### Computed volume per atom and density, elemental crystals

Here we list 10 elemental crystals together with their volume per atom and density. The values are results of RPBE calculations that we run in the unnamed plane-wave code. RPBE usually gives volumes slightly larger than measured, and so densities slightly too low.

| crystal | volume per atom (Å³) | density (g/cm³) |
|---|---|---|
| Na (bcc) | 39.26 | 0.97 |
| P (Pm-3m) | 14.82 | 3.47 |
| V (fcc) | 14.26 | 5.93 |
| Cu (Pm-3m) | 14.51 | 7.27 |
| Cd (P6/mmm) | 25.34 | 7.37 |
| Co (Pm-3m) | 12.26 | 7.98 |
| Nb (P6_3/mmc) | 19.02 | 8.11 |
| Cu (fcc) | 12.38 | 8.52 |
| Pb (fcc) | 33.13 | 10.38 |
| Bi (fcc) | 32.77 | 10.59 |

The volume per atom does not follow the density in any clear way here. Density is mass per volume, which for a crystal means the mean atomic mass divided by the volume per atom. With u and Å³ as units, we multiply by 1.6605 to reach g/cm³. Cu (Pm-3m) and Cd show that a similar density (7.27 g/cm³ and 7.37 g/cm³) can go with clearly different volumes per atom (14.51 Å³ and 25.34 Å³).